**Formation energy, density and mean nearest-neighbour distance in crystals that contain mercury**

Calculations with PBE in VASP give the formation energy, density and mean nearest-neighbour distance shown here. The set holds 10 crystals that contain mercury.

```
crystal              formation energy (eV/atom)  density (g/cm³)  mean nearest-neighbour distance (Å)
Hg2Bi (cubic Laves)                      0.2084             12.4                               3.2482
ZnGaHgP2 (P2/m)                          0.1081              6.8                               2.5499
AgAuHg2 (Heusler)                        0.0912             14.4                               2.9808
Zn5Hg3Te8 (P3m1)                        -0.3275              6.3                               2.7117
HgPb2Se3 (Immm)                         -0.3716              8.4                               2.9664
Zn2Hg2TeSeS2 (Pm)                       -0.3749              6.2                               2.4693
NaHg2SI (P4/mmm)                        -0.4389              6.1                               2.9071
ZnHgPb6Se8 (P2/m)                       -0.4753              7.5                               2.7724
MgHgTe2 (P3m1)                          -0.5056              5.6                               2.8401
Be3HgS4 (P3m1)                          -0.6995              4.3                               2.1498
```

Of all the crystals here, Hg2Bi has the highest formation energy. Its value is 0.2084 eV/atom. The lowest formation energy is that of Be3HgS4, -0.6995 eV/atom. There is a tendency here. Crystals with a higher density mostly show a higher formation energy too.

One exception is HgPb2Se3 compared with ZnGaHgP2. The density of HgPb2Se3 is higher (8.4 g/cm³ against 6.8 g/cm³). Its formation energy, -0.3716 eV/atom, is still lower than the 0.1081 eV/atom of ZnGaHgP2. Of the crystals listed, 3 contain sulfur. On average their formation energy is -0.5044 eV/atom, against -0.1818 eV/atom for the rest.